# Data for crystals of space group R-3: band gaps

I used VASP with SCAN0 to calculate the band gaps of 6 crystals of space group R-3. The table collects the results. All calculations start from structures that I relaxed earlier with r2SCAN. The mean atomic mass is listed for reference and follows from the formula alone.

```
crystal    mean atomic mass (u)  band gap (eV)
CaLa2SiO6                    44          7.175
La2ZnSiO6                    47          6.848
TiZnF6                       28          7.534
La2MgSiO6                    43          6.549
TiZnBr6                      74          2.950
La2CdSiO6                    51          6.668
```

As a rule, the mean atomic mass falls as the band gap rises in this table, though not in every case. One deviation concerns La2ZnSiO6 and La2MgSiO6: with 6.848 eV against 6.549 eV, La2ZnSiO6 has the larger band gap, yet its mean atomic mass, 47 u, is higher than the 43 u of La2MgSiO6.